We calculate the band gaps of 15 crystals of four elements with PBE+D2 in Quantum ESPRESSO, and the table below gives the results. The crystal structures come from an earlier relaxation with PBE+D3(BJ). The formula alone gives the mean atomic mass, so this column is not a calculated result.

| crystal | structure | band gap (eV) | mean atomic mass (u) |
|---|---|---|---|
| AlB3PN3 | Pmm2 | 0.00 | 17 |
| CrMoSO5 | Pm | 1.18 | 33 |
| AlCuCl2F2 | P4mm | 0.84 | 33 |
| GaCuCl2F2 | P4mm | 0.00 | 40 |
| InCuCl2F2 | P4mm | 0.00 | 48 |
| MoGeAs2F4 | Amm2 | 0.83 | 49 |
| ScVAs2Cl2 | Pm | 0.40 | 53 |
| Sr3Fe2I2O5 | I4/mmm | 0.00 | 59 |
| VMo3Se4S4 | P3m1 | 0.00 | 65 |
| NbMo3Se4S4 | P3m1 | 0.00 | 69 |
| ZrTiI2N2 | Pmm2 | 0.41 | 70 |
| ZrTiPTe2 | R3m | 0.00 | 85 |
| ScSbTeSe2 | R3m | 0.50 | 90 |
| Sb2TeSeS | R3m | 0.53 | 96 |
| In8Te3Se3S2 | P3m1 | 0.15 | 100 |

In this table, band gap and mean atomic mass show no clear relation.